For 6 crystals that contain lanthanum, band gap, effective electron mass and formation energy were computed. The method was PBEsol, and the program was the unnamed code. The table shows the results. The mean atomic mass follows directly from the formula. It was not calculated.

```
crystal        structure  mean atomic mass (u)  band gap (eV)  electron mass (mₑ)  formation energy (eV/atom)
LaY2AlO6            P3m1                  44.0          3.187                0.58                     −3.1620
La2AlInO6            R-3                  51.6          4.147                0.70                     −2.9400
La2Sc2Ga2InN7       Imm2                  51.4          0.516                0.91                     −0.8402
LaSO                Cmce                  62.3          1.330                0.63                     −2.7067
LaSbO4            Cmc2_1                  54.1          2.314                0.53                     −2.3921
La2I2NCl           P-4m2                  96.8          1.089                0.68                     −1.4193
```

Where the formation energy is higher, the band gap is mostly smaller. La2AlInO6 does not follow this. Its formation energy is higher than that of LaY2AlO6, −2.9400 eV/atom against −3.1620 eV/atom. Yet its band gap is larger: 4.147 eV against 3.187 eV. The band gap is largest for La2AlInO6 (4.147 eV) and smallest for La2Sc2Ga2InN7 (0.516 eV).